Using optB88-vdW in CP2K 2026.2, we calculated the mean nearest-neighbour distance, Young's modulus and Debye temperature of 9 crystals that contain silicon, and the results are listed below.

```
crystal	structure	mean nearest-neighbour distance (Å)	Young's modulus (GPa)	elastic Debye temperature (K)
SiC	zinc blende	1.8954	448.53	1171.7
SiSnC2	P-4m2	1.9995	300.19	674.6
RuSi	CsCl type	2.5558	243.46	472.1
ZnSiN2	P3m1	1.7905	226.89	662.8
CoSi2	fluorite	2.3272	158.95	494.4
SiGe	P-6m2	2.4202	132.37	448.3
SiGe	wurtzite	2.4281	132.30	448.7
SiGe	Cm	2.4036	131.76	447.6
NiSi2	fluorite	2.3680	119.84	432.4
```

Crystals with a higher Young's modulus tend to have a higher Debye temperature as well, though there are exceptions. Counterexample: RuSi, Young's modulus 243.46 GPa, Debye temperature 472.1 K, against ZnSiN2, Young's modulus 226.89 GPa, Debye temperature 662.8 K. The Young's modulus is higher for RuSi, the Debye temperature lower. For Debye temperature, the extremes are SiC (1171.7 K), with the highest value, and NiSi2 (432.4 K), with the lowest value.